Computed maximum gap near the Fermi level, change in volume per atom and distance to the site's neighbours, point defects in crystals that contain sodium

The table gives maximum gap near the Fermi level, change in volume per atom and distance to the site's neighbours for 16 point defects in crystals that contain sodium, calculated with PBE in VASP 6.6.1.

| crystal | crystal structure | defect | max. gap near the Fermi level (eV) | change in volume (%) | mean distance to neighbours (Å) |
|---|---|---|---|---|---|
| NaMgBO3 | C2/c | Ge-doped, cell of 36 atoms | 2.04 | 5.312 | 1.770 |
| Na2ZnSe2 | Ibam | 12.5% N | 1.04 | -4.301 | 1.992 |
| Na3CoO3 | I-43m | Zn-doped, cell of 28 atoms | 0.51 | 0.980 | 1.921 |
| RbNaH2 | P4/mmm | Sr-doped, cell of 32 atoms | 1.97 | -2.783 | 2.512 |
| Ba2NaLiH6 | Fm-3m | Cd-doped, cell of 40 atoms | 2.02 | 0.320 | 2.036 |
| NaAgCl2 | P2/m | Te-doped, cell of 24 atoms | 1.53 | 5.142 | 2.909 |
| Na3Sb | P6_3/mmc | Ca-doped, cell of 24 atoms | 0.34 | 2.111 | 3.467 |
| Na3BrO | Pm-3m | 14.3% S | 2.02 | -0.971 | 3.137 |
| KNaTiF6 | F-43m | Rb-doped, cell of 36 atoms | 4.76 | 0.985 | 3.021 |
| NaS | P6_3/mmc | P-doped, cell of 32 atoms | 0.62 | 0.725 | 2.153 |
| KNaLi2Se2 | P4mm | Br-doped, cell of 24 atoms | 1.85 | 6.209 | 2.730 |
| NaCoO2 | P6_3/mmc | 12.5% Pb | 0.62 | 4.207 | 2.455 |
| NaGaSi2O6 | C2/c | 12.5% Sb | 2.05 | 6.883 | 2.024 |
| NaLiCl2O8 | Amm2 | Se-doped, cell of 24 atoms | 4.28 | 4.833 | 1.669 |
| Na3Ag2Cl5 | R-3m | Li-doped, cell of 30 atoms | 2.66 | -1.563 | 2.701 |
| NaLiNb2O6 | R3 | W-doped, cell of 40 atoms | 2.40 | -0.543 | 1.914 |

No clear pattern links the change in volume per atom to the distance to the site's neighbours among these crystals. Br-doped KNaLi2Se2 (2.730 Å) and Li-doped Na3Ag2Cl5 (2.701 Å) are close in distance to the site's neighbours, yet their change in volume per atom values, 6.209 % and -1.563 %, differ clearly. The smallest change in volume per atom is that of Na2ZnSe2 with 12.5% N, -4.301 %. The largest is that of NaGaSi2O6 with 12.5% Sb, 6.883 %.